## Point defects in crystals that contain chlorine compared by maximum atomic spin moment and maximum gap near the Fermi level

Using GPAW at the HSE06@PBE level, the maximum atomic spin moment and maximum gap near the Fermi level were obtained for 17 point defects in crystals that contain chlorine. They are listed below. Before these calculations, the structures were relaxed with PBE.

| crystal | crystal structure | defect | max. spin moment of an atom (μB) | max. gap near the Fermi level (eV) |
|---|---|---|---|---|
| CsK3Cl4 | Pm-3m | Cl vacancy (next to 6 K), cell of 31 atoms | 0.005 | 4.460 |
| Li6ZnCl8 | Fm-3m | F interstitial, cell of 31 atoms | 0.245 | 3.472 |
| Li4BrCl3 | Cmmm | S-doped, cell of 32 atoms | 0.381 | 4.521 |
| Rb2CaSnCl6 | R3 | Sr-doped, cell of 30 atoms | 0.259 | 2.098 |
| Mg2PCl | P3m1 | Cl vacancy, cell of 35 atoms | 0.050 | 0.871 |
| CaClF | Pmmn | 25% Se, +1.2% biaxial strain in the (100) plane | 0.346 | 4.031 |
| KAs4ClO6 | P6/mmm | Si-doped, cell of 36 atoms | 0.264 | 2.799 |
| YClO | P4/nmm | Cl vacancy, cell of 23 atoms | 0.040 | 4.268 |
| KAuCl4 | P2_1/c | Zn-doped, cell of 24 atoms | 0.096 | 2.509 |
| BaCl2 | Pnma | Cl vacancy (12-fold site), cell of 23 atoms | 0.022 | 4.784 |
| BaSrCl2F2 | Imma | S-doped, cell of 24 atoms | 0.436 | 3.849 |
| K5Br2Cl3 | C2/m | Br vacancy, cell of 29 atoms | 0.006 | 4.353 |
| LiSnCl3 | R3c | Mg-doped, cell of 30 atoms | 0.245 | 2.651 |
| PbClF | P4/nmm | F vacancy, cell of 23 atoms | 0.070 | 3.108 |
| K2NaCl3 | P-3m1 | H interstitial, cell of 25 atoms | 0.236 | 3.606 |
| Cd2HgCl6 | – | Cd vacancy, sheet, cell of 26 atoms | 0.145 | 3.343 |
| MgCl2 | P4_2/mnm | S-doped, −1% biaxial strain in the (001) plane, cell of 24 atoms | 0.454 | 3.155 |

The maximum atomic spin moment does not follow the maximum gap near the Fermi level in any evident way in these data. The maximum gap near the Fermi level hardly differs between the F vacancy in PbClF and S-doped MgCl2 (3.108 eV, 3.155 eV), while the maximum atomic spin moment does: 0.070 μB against 0.454 μB.